This table holds the calculated density and formation energy of 15 crystals of space group P4/mmm. The calculations were done in UPET 0.3.1 at the PET-OMat-S level. The column with the mean atomic mass needs no calculation, since the formula alone determines it.

```
crystal     density (g/cm³)  formation energy (eV/atom)  mean atomic mass (u)
Mn3FePt12             17.66                      -0.332                   160
ReMo3                 12.61                       0.028                   119
HfNb3                  9.83                       0.045                   114
In4CoPd                8.14                      -0.154                   104
Rb2CdSnBr6             3.88                      -1.321                    88
HfZn2Al                8.45                      -0.318                    84
HfNbRu4Si4             8.54                      -0.547                    79
HfNbSiC                8.56                      -0.098                    78
ZrHfSiC                7.97                      -0.388                    77
GaFe6Pt                9.93                      -0.096                    75
LaYN2                  6.32                      -1.500                    64
CoPdSi2                7.38                      -0.294                    55
Al3Cu2Ru               6.38                      -0.418                    52
V2AlFe3                6.97                      -0.292                    49
CoNiSi4                4.92                      -0.431                    38
```

Crystals with a higher density mostly have a higher formation energy as well. This does not hold for HfNbRu4Si4 and V2AlFe3. The density of HfNbRu4Si4 is higher (8.54 g/cm³ against 6.97 g/cm³), but its formation energy of -0.547 eV/atom is lower than the -0.292 eV/atom of V2AlFe3. A further case that runs against the tendency: Mn3FePt12 has a higher density than In4CoPd (17.66 g/cm³ and 8.14 g/cm³), and still its formation energy is lower, at -0.332 eV/atom compared with -0.154 eV/atom for In4CoPd. The highest formation energy in the table belongs to HfNb3, with 0.045 eV/atom, and the lowest to LaYN2, with -1.500 eV/atom. A similar density does not guarantee a similar formation energy. LaYN2 and Al3Cu2Ru have 6.32 g/cm³ and 6.38 g/cm³, but -1.500 eV/atom and -0.418 eV/atom.